## Table of effective electron masses for crystals of two elements

Scope: 14 crystals of two elements. Quantities: effective electron masses. Method: r2SCAN, run in VASP 6.6.1. Unlike the other columns, the mean atomic mass is fixed by the formula alone.

| crystal | structure | electron mass (mₑ) | mean atomic mass (u) |
|---|---|---|---|
| Be3P2 | Ia-3 | 0.298 | 17.8 |
| Si2C3 | I-4m2 | 0.364 | 18.4 |
| SiO2 | P6_422 | 0.525 | 20.0 |
| TiC | P6_3mc | 0.920 | 29.9 |
| Ge3N4 | P6_3/m | 0.254 | 39.1 |
| CdP4 | P4_12_12 | 0.880 | 47.3 |
| YCl3 | P6_3/m | 1.259 | 48.8 |
| Cu2S | P4_32_12 | 0.282 | 53.1 |
| WO3 | P4/ncc | 0.304 | 58.0 |
| Ta2S5 | Pbam | 0.459 | 74.6 |
| As2Se3 | Pnma | 0.237 | 77.4 |
| IrP2 | P2_1/c | 0.811 | 84.7 |
| Au2O3 | Fdd2 | 0.904 | 88.4 |
| In2Se3 | Pnma | 0.171 | 93.3 |

The data give no clear link between the effective electron mass and the mean atomic mass. The effective electron mass ranges from 0.171 mₑ for In2Se3 to 1.259 mₑ for YCl3. With an effective electron mass of 0.920 mₑ for TiC and 0.904 mₑ for Au2O3, the two are almost equal in effective electron mass. Their mean atomic mass, at 29.9 u and 88.4 u, is not.